The formation energy and band gap shown in the table for 9 crystals of space group Ima2 that contain arsenic are not measured but computed, using PBEsol as implemented in VASP.

| crystal | formation energy (eV/atom) | band gap (eV) |
|---|---|---|
| Cs2SiAsP | −0.50 | 1.11 |
| AlGa2InAsP3 | −0.35 | 1.06 |
| Ga2AsP | −0.35 | 1.00 |
| Ga4AsP2N | −0.26 | 0.00 |
| Al2SbAs | −0.24 | 0.45 |
| AlInSbAs | −0.16 | 0.00 |
| GaInSbAs | −0.13 | 0.00 |
| Al3BSbAs3 | −0.09 | 0.00 |
| GaB3SbAs3 | 0.20 | 0.19 |

On the whole, the formation energy and the band gap move in opposite directions: where the formation energy is higher, the band gap is mostly smaller, with some exceptions. Compare GaB3SbAs3 with Ga4AsP2N: GaB3SbAs3 has the higher formation energy, 0.20 eV/atom against −0.26 eV/atom, while its band gap of 0.19 eV is larger than the 0.00 eV of Ga4AsP2N. If we separate out the 4 crystals that contain phosphorus, their mean band gap is 0.79 eV, while the others average 0.13 eV.